## Table of lattice parameter a and lattice parameter b for crystals of space group P1 that contain selenium

For each of 9 crystals of space group P1 that contain selenium, the table gives lattice parameter a and lattice parameter b. Values are results of PBE calculations carried out with the unnamed plane-wave code.

| crystal | a (Å) | b (Å) |
|---|---|---|
| ZnCd8Hg3Se10S2 | 8.30 | 8.6663 |
| ZnCd4HgSe5S | 8.24 | 8.6038 |
| Zn3Cd8HgSe10S2 | 8.20 | 8.5259 |
| Li4Ge2Se5S | 6.74 | 6.9148 |
| Na3LiFe4Se8 | 6.73 | 7.0000 |
| AlGaIn2Se4S2 | 6.60 | 6.6271 |
| AlGaIn2Se3S3 | 6.54 | 6.5595 |
| Si3SnSe7S | 6.06 | 6.3358 |
| GaAuGeTe3Se | 6.03 | 6.0845 |

Crystals with a larger lattice parameter a tend to have a larger lattice parameter b as well, though not in every case. Li4Ge2Se5S and Na3LiFe4Se8 do not follow this tendency. Li4Ge2Se5S has the larger lattice parameter a (6.74 Å against 6.73 Å), but its lattice parameter b (6.9148 Å) is smaller than that of Na3LiFe4Se8 (7.0000 Å).

ZnCd8Hg3Se10S2 has the largest lattice parameter b in this set (8.6663 Å). The smallest value is that of GaAuGeTe3Se (6.0845 Å). Splitting the table by whether the crystals contain cadmium gives mean lattice parameters b of 8.5987 Å for those 3 crystals and 6.5869 Å for the others.